# Density, maximum atomic spin moment and mean nearest-neighbour distance of crystals that contain tantalum

For 14 crystals that contain tantalum I have put together the density, maximum atomic spin moment and mean nearest-neighbour distance below. None of these numbers are measured. They come from PBEsol calculations run in the unnamed plane-wave code. The mean atomic mass column did not need any calculation, since it comes straight from the chemical formula.

```
crystal,structure,density (g/cm³),mean atomic mass (u),max. spin moment of an atom (μB),mean nearest-neighbour distance (Å)
Ta4CoRu,P4/mmm,13.7,147,0.3,2.58
Ta6Fe7,R-3m,14.0,114,1.3,2.54
Ta3Nb3Fe7,R3m,11.5,93,1.3,2.54
Zr2TaCo3,Cm,9.8,90,1.1,2.43
TaNb2Co7Mo3,R3m,10.7,82,0.1,2.47
TiTa2NbCo8,P3m1,11.1,81,0.6,2.46
TaNbCo8Mo2,P3m1,10.9,78,0.2,2.43
TaFePb2O6,I4/m,9.8,75,3.9,2.12
TaCrC2,P4/mmm,10.7,64,1.8,2.15
Ta5V5N12,P321,10.1,60,0.7,2.05
HfTi2TaO8,Pm,7.2,49,0.3,1.98
TaMnB4,Pmmm,9.3,47,1.9,1.92
TaGaCu4O8,I-4m2,6.5,45,0.6,1.88
TaV3O8,Cmmm,6.3,38,1.1,1.93
```

In this table the maximum atomic spin moment and the mean nearest-neighbour distance show no clear relation to each other. Among the 3 crystals that contain iron, the maximum atomic spin moment averages 2.2 μB, while the other crystals average 0.8 μB. The maximum atomic spin moment is largest for TaFePb2O6 (3.9 μB) and smallest for TaNb2Co7Mo3 (0.1 μB).